Crystals of space group P6/mmm: calculated maximum atomic spin moments

Using FLEUR MaX-R8.1 at the WC level, we calculated the maximum atomic spin moments of 8 crystals of space group P6/mmm. The results are tabulated below. These calculations start from structures that had already been relaxed with r2SCAN. The mean atomic mass in the table is not a calculated result but follows directly from the chemical formula.

| crystal | mean atomic mass (u) | max. spin moment of an atom (μB) |
|---|---|---|
| LuNi5 | 78.1 | 0.4 |
| CrB2 | 24.5 | 1.2 |
| LuCo5 | 78.3 | 1.6 |
| MnB2 | 25.5 | 2.0 |
| FeSn | 87.3 | 2.1 |
| InFe | 85.3 | 2.2 |
| FeSb | 88.8 | 2.3 |
| MgMn6Sn6 | 82.0 | 2.7 |

In terms of maximum atomic spin moment, the extremes are MgMn6Sn6 (2.7 μB) and LuNi5 (0.4 μB). As a rule, though not in every case, the mean atomic mass is higher where the maximum atomic spin moment is larger. The tendency does not hold for MgMn6Sn6 and FeSn. The maximum atomic spin moment is 2.7 μB for MgMn6Sn6 and 2.1 μB for FeSn, while the mean atomic mass is 82.0 u and 87.3 u respectively, so the mean atomic mass of MgMn6Sn6 is lower.